# Table of density and mean nearest-neighbour distance for crystals of three elements

Using the unnamed code with HISS+SOC, we computed density and mean nearest-neighbour distance for 10 crystals of three elements. The values follow. The mean atomic mass is not a calculated result but follows from the formula.

| crystal | density (g/cm³) | mean atomic mass (u) | mean nearest-neighbour distance (Å) |
|---|---|---|---|
| Zr3Te2Se (Cmcm) | 7.56 | 101.31 | 2.811 |
| Zr2TeSe (Amm2) | 7.49 | 97.25 | 2.773 |
| Zr4Si3Ge5 (Cm) | 6.48 | 67.69 | 2.619 |
| W4Si3Ge5 (Imm2) | 11.58 | 98.56 | 2.606 |
| SnSeS (P4/mbm) | 5.30 | 76.58 | 2.488 |
| LiTaSe3 (R3c) | 6.47 | 84.96 | 2.463 |
| SiSeS (P4/mbm) | 3.98 | 46.37 | 2.412 |
| BaW2S6 (C2/m) | 5.16 | 77.49 | 2.402 |
| TiNiSi2 (Pmn2_1) | 5.37 | 40.68 | 2.377 |
| LiGaS2 (I-42d) | 2.96 | 35.20 | 2.307 |

Where the density is higher, the mean nearest-neighbour distance is usually larger too. This does not hold for W4Si3Ge5 and Zr2TeSe. Although W4Si3Ge5 has the higher density (11.58 g/cm³ against 7.49 g/cm³), its mean nearest-neighbour distance of 2.606 Å is smaller than the 2.773 Å of Zr2TeSe. Averaged over the 4 crystals that contain sulfur, the density is 4.35 g/cm³. For the rest it is 7.49 g/cm³.